## Distance to the site's neighbours and substitution energy of point defects in crystals that contain tantalum

Here we look at 10 point defects in crystals that contain tantalum. The table shows their distance to the site's neighbours and substitution energy. We calculated these values with MACE-MPA-0, using MACE.

| crystal | crystal structure | defect | mean distance to neighbours (Å) | substitution energy (eV) |
|---|---|---|---|---|
| Ta5W4Mo | P4/mmm | Mn-doped, cell of 40 atoms | 2.77 | 0.9 |
| TaAlOs2 | Heusler | Zn-doped, cell of 32 atoms | 2.71 | 1.6 |
| TaNbMo2P4 | Amm2 | Pb-doped, cell of 24 atoms | 2.67 | 4.0 |
| TaAgS3 | Cmcm | Mo-doped, cell of 30 atoms | 2.54 | 1.6 |
| TaNbCo6 | P4/mmm | Mo-doped, cell of 32 atoms | 2.54 | 1.0 |
| TaCo2 | cubic Laves | Ir-doped, cell of 24 atoms | 2.46 | −0.5 |
| TaCuS2 | P6_3mc | V-doped, cell of 32 atoms | 2.44 | 0.7 |
| TaMoN2 | P3m1 | Nb-doped, cell of 32 atoms | 2.24 | −1.1 |
| Ta3AlC2 | P6_3/mmc | B-doped, cell of 48 atoms | 2.22 | 0.2 |
| LaTaO4 | Cmc2_1 | N-doped, cell of 24 atoms | 1.97 | 4.6 |

We looked for a connection between the distance to the site's neighbours and the substitution energy. In this table, none is clearly visible. The defects are neutral. Their energies refer to exchanging atoms with the pure elements.